For 13 crystals of space group Amm2 that contain cobalt, the formation energies given below were calculated with PBE using Quantum ESPRESSO. The column for mean atomic mass reflects the formula alone, not the calculations.

```
crystal      mean atomic mass (u)  formation energy (eV/atom)
Co2Pt4Ge3                  124.01                     -0.2350
Hf3CoRu2As3                113.48                     -0.7346
CoAuC2                      69.98                      0.9560
MnFeCoPd                    69.03                      0.0009
Mn3Co3Ge2                   60.86                     -0.0476
Ti3Co2NiGe3                 59.78                     -0.5947
Al3CoCuRu                   50.75                     -0.4984
Ti2Co3Si3Ge                 47.71                     -0.4340
Ti3Co2NiSi3                 44.93                     -0.7794
Co3Ni5B4                    42.79                     -0.2340
CoCuC2                      36.63                      0.7540
Al13CdCo2                   36.32                      0.0104
ZnAl13Co2                   33.38                     -0.0209
```

CoAuC2 has the highest formation energy in the table, at 0.9560 eV/atom, and Ti3Co2NiSi3 the lowest, at -0.7794 eV/atom. Across the table, mean atomic mass does not follow formation energy in any evident way. The formation energy averages -0.6027 eV/atom among the 3 crystals that contain titanium and -0.0049 eV/atom among the rest. The formation energy of Co2Pt4Ge3 (-0.2350 eV/atom) is close to that of Co3Ni5B4 (-0.2340 eV/atom), while the mean atomic mass is 124.01 u and 42.79 u respectively.